This memo covers 16 films with (11-20) faces. For each one the table gives electron affinity and surface energy, as calculated with PBE in VASP 6.6.1.

\begin{tabular}{lrrrr}
\hline
crystal & crystal structure & film & electron affinity (eV) & surface energy (J/m²) \\
\hline
GaAlAs2(11-20) & R3m & 6.1 Å & 4.839 & 0.68 \\
Si2Ge3Pb(11-20) & P3m1 & 8.3 Å & 4.544 & 0.70 \\
CdHgS2(11-20) & R3m & 6.3 Å & 4.455 & 0.28 \\
CeAg2As2(11-20) & P-3m1 & 6.5 Å & 4.083 & 0.83 \\
ZnCd2Hg2Te5(11-20) & R3m & 6.9 Å & 4.046 & 0.17 \\
TaGaC2(11-20) & R3m & 5.2 Å & 3.879 & 1.99 \\
Ga5SbAs2P2(11-20) & R3m & 4.1 Å & 3.737 & 0.40 \\
CuAgBr2(11-20) & P3m1 & 4.2 Å & 3.619 & 0.04 \\
SrSnSe2(11-20) & R-3m & 6.6 Å & 3.498 & 0.59 \\
Y4CdAs4S(11-20) & R3m & 9.0 Å & 3.315 & 0.61 \\
LiTaO3(11-20) & R3c & 10.4 Å & 3.191 & 1.12 \\
BN(11-20) & wurtzite & 8.9 Å & 2.806 & 2.18 \\
CsGeBr3(11-20) & R3m & 4.0 Å & 2.799 & 0.07 \\
SrCaTeS(11-20) & R3m & 11.0 Å & 2.558 & 0.63 \\
La2WO6(11-20) & R-3 & 6.4 Å & 2.545 & 0.58 \\
KBrO3(11-20) & R3m & 18.1 Å & 2.278 & 0.12 \\
\hline
\end{tabular}

The highest surface energy in the table belongs to BN(11-20), at 2.18 J/m², and the lowest to CuAgBr2(11-20), at 0.04 J/m². Knowing the surface energy of a crystal here tells you little about its electron affinity.